## Calculated band gap and effective electron mass for crystals that contain carbon

Calculated band gap and effective electron mass for 7 crystals that contain carbon are tabulated here. Method: r2SCAN+D3(BJ), program: VASP. The mean atomic mass is not a calculated result. It follows from the formula.

```
crystal	mean atomic mass (u)	band gap (eV)	electron mass (mₑ)
ZnH10C10N2Cl4 (P2_1/c)	13.53	2.4	4.29
H8C16S3 (P2_12_12_1)	10.98	3.0	4.00
LiH3CO3 (Pna2_1)	8.75	5.8	2.86
H8C16O3 (P2_12_12_1)	9.19	3.1	2.29
H4CSN2 (P2_12_12)	9.51	3.4	1.16
Si4SnC5 (P3m1)	29.11	0.9	0.34
AuC2N3 (Cmcm)	43.84	2.5	0.27
```

The band gap spans 0.9 eV (Si4SnC5) to 5.8 eV (LiH3CO3). Where the mean atomic mass is higher, the band gap is smaller in most cases. Not every pair follows this. For H4CSN2 the mean atomic mass is 9.51 u, for H8C16O3 it is 9.19 u, yet the band gap of H4CSN2, at 3.4 eV, is larger than the 3.1 eV of H8C16O3.